Change in volume per atom, distance to the site's neighbours and substitution energy of point defects in crystals that contain carbon

This entry covers 17 point defects in crystals that contain carbon. Their change in volume per atom, distance to the site's neighbours and substitution energy come from PET-MAD-S 1.6 calculations run in UPET.

\begin{tabular}{lrrrrr}
\hline
crystal & crystal structure & defect & change in volume (\%) & mean distance to neighbours (Å) & substitution energy (eV) \\
\hline
Ti2AlC & P6\_3/mmc & Si-doped, cell of 32 atoms & -1.022 & 2.9355 & -0.266 \\
In2TeC & R3m & Cl-doped, cell of 28 atoms & -0.966 & 2.9108 & -0.968 \\
Zr2Al4C5 & R-3m & N-doped, cell of 33 atoms & -0.856 & 2.0483 & -3.287 \\
Ta2NbSiC2 & I4mm & Ti-doped, cell of 30 atoms & -0.503 & 2.1548 & -0.702 \\
Cs2LiIrC6N6 & Fm-3m & Rb-doped, cell of 32 atoms & -0.437 & 3.8345 & 0.414 \\
TiTaAlC & P-3m1 & Zn-doped, cell of 32 atoms & -0.106 & 2.9665 & 0.582 \\
Ta3NbC4 & Pm-3m & Hf-doped, cell of 32 atoms & 0.504 & 2.2474 & -0.913 \\
Zr3NbC4 & R-3m & Sn-doped, cell of 32 atoms & 1.133 & 2.3429 & 4.368 \\
Si2GeSnC2 & P3m1 & N-doped, cell of 24 atoms & 1.252 & 2.1557 & -0.160 \\
Si4Ge3C & Amm2 & Sb-doped, cell of 32 atoms & 1.706 & 2.5079 & 0.969 \\
Nb2MoCN2 & P-6m2 & In-doped, cell of 24 atoms & 1.745 & 2.2883 & 2.533 \\
Si6GeC & R3 & Sb-doped, cell of 32 atoms & 1.780 & 2.4421 & 1.045 \\
ZrHf2CN2 & P3m1 & Cl-doped, cell of 24 atoms & 2.933 & 2.4881 & 2.258 \\
Ta3CN2 & R32 & Bi-doped, cell of 24 atoms & 3.651 & 2.4421 & 6.496 \\
Ga2CO & P3m1 & P-doped, cell of 36 atoms & 5.128 & 2.2978 & -1.649 \\
Ti6CN5 & C2/m & Se-doped, cell of 24 atoms & 5.897 & 2.3903 & 4.778 \\
C & diamond & Sb-doped, cell of 32 atoms & 9.733 & 1.9039 & 11.898 \\
\hline
\end{tabular}

As a rule, the substitution energy and the change in volume per atom go up together here, though not in every case. Zn-doped TiTaAlC and P-doped Ga2CO go against this: Zn-doped TiTaAlC has a substitution energy of 0.582 eV and P-doped Ga2CO one of -1.649 eV, but the change in volume per atom is -0.106 % for Zn-doped TiTaAlC and 5.128 % for P-doped Ga2CO, so that of Zn-doped TiTaAlC is smaller. The highest substitution energy belongs to Sb-doped C, and the lowest to N-doped Zr2Al4C5. The defects carry no charge, and the energies assume atoms are exchanged with the pure elements.